### Volume per atom and minimum direct gap calculated for crystals with the rock-salt structure

The following table gathers 17 crystals with the rock-salt structure. For each of them, the volume per atom and minimum direct gap were obtained by calculation with r2SCAN+D4 in VASP.

```
crystal  volume per atom (Å³)  minimum direct gap (eV)
NaF                    11.878                      7.4
BaO                    21.123                      2.3
LuN                    13.079                      1.2
NaBr                   25.561                      5.1
NaI                    32.852                      4.5
RbCl                   35.770                      5.6
LiH                     7.942                      3.7
NaCl                   21.414                      6.1
MgO                     9.160                      5.8
KH                     22.259                      3.9
CdS                    20.094                      2.4
RbF                    22.229                      6.5
RbBr                   41.067                      4.9
KBr                    35.603                      5.1
RbI                    49.906                      4.5
BaSe                   36.365                      2.6
LiF                     7.824                     10.7
```

The volume per atom spans a range from 7.824 Å³ for LiF up to 49.906 Å³ for RbI. Between the minimum direct gap and the volume per atom no clear relation can be seen in this table. Along the series NaBr 25.561 Å³, KBr 35.603 Å³, RbBr 41.067 Å³, in which a single element moves down its group, the volume per atom goes up with every step. If we separate the 4 crystals that contain rubidium from the rest, the mean volume per atom is 37.243 Å³ in the first group and 20.396 Å³ in the second.